### Crystals of space group Amm2 that contain sulfur: volume per atom, transverse speed of sound and lattice parameter b

The table lists volume per atom, transverse speed of sound and lattice parameter b for 8 crystals of space group Amm2 that contain sulfur, calculated with Stillinger-Weber in LAMMPS.

```
crystal       volume per atom (Å³)  transverse speed of sound (km/s)   b (Å)
Cd4TeSeS2                    27.66                               2.4  8.5634
Hg4TeSeS2                    27.81                               1.5  8.5596
Cd3HgTeSeS2                  27.73                               2.1  8.5595
Zn2Cd2Te2SeS                 27.19                               2.2  8.5214
Zn3CdTe2SeS                  26.08                               2.4  8.3412
Cd4SeS3                      25.53                               2.8  8.3282
Zn4TeSe2S                    23.60                               2.6  8.0985
Zn4TeSeS2                    22.91                               2.7  8.0269
```

Of all entries, Cd4TeSeS2 shows the largest lattice parameter b (8.5634 Å) and Zn4TeSeS2 the smallest (8.0269 Å). The data show a tendency for volume per atom to increase with lattice parameter b: entries with a larger lattice parameter b mostly have a larger volume per atom. Cd4TeSeS2 and Hg4TeSeS2 do not follow this tendency. Cd4TeSeS2 has the larger lattice parameter b (8.5634 Å against 8.5596 Å), but its volume per atom is smaller (27.66 Å³ against 27.81 Å³). The 4 crystals that contain zinc have a mean lattice parameter b of 8.2470 Å. For the others the mean is 8.5027 Å. Whether each of these crystals can actually be made is not established by calculations of this kind, and some are known only on paper.